Here we collect the substitution energy and gap between filled and empty levels of 6 tin-doped crystals that contain oxygen. Every value was calculated with LDA, using Quantum ESPRESSO 7.5.

```
crystal    crystal structure                                                                defect  substitution energy (eV)  gap between filled and empty levels (eV)
AlGa2InO6                 R3                                            Sn-doped, cell of 40 atoms                       1.6                                     0.000
BaTiO3      cubic perovskite                                            Sn-doped, cell of 40 atoms                       4.7                                     1.887
GaInO3              P6_3/mmc                                            Sn-doped, cell of 30 atoms                       0.9                                     0.000
BaZrO3      cubic perovskite                                            Sn-doped, cell of 40 atoms                       5.2                                     3.316
Li2NbBiO6                 R3                                            Sn-doped, cell of 40 atoms                      -0.8                                     0.000
Mg2ZnO3                P-3m1  Sn-doped, +1.2% biaxial strain in the (0001) plane, cell of 24 atoms                       6.2                                     0.822
```

On the whole, crystals with a higher substitution energy also have a larger gap between filled and empty levels, though not every pair follows this. Not every crystal fits, though. Sn-doped Mg2ZnO3 has a higher substitution energy than Sn-doped BaTiO3 (6.2 eV against 4.7 eV), yet a smaller gap between filled and empty levels (0.822 eV against 1.887 eV).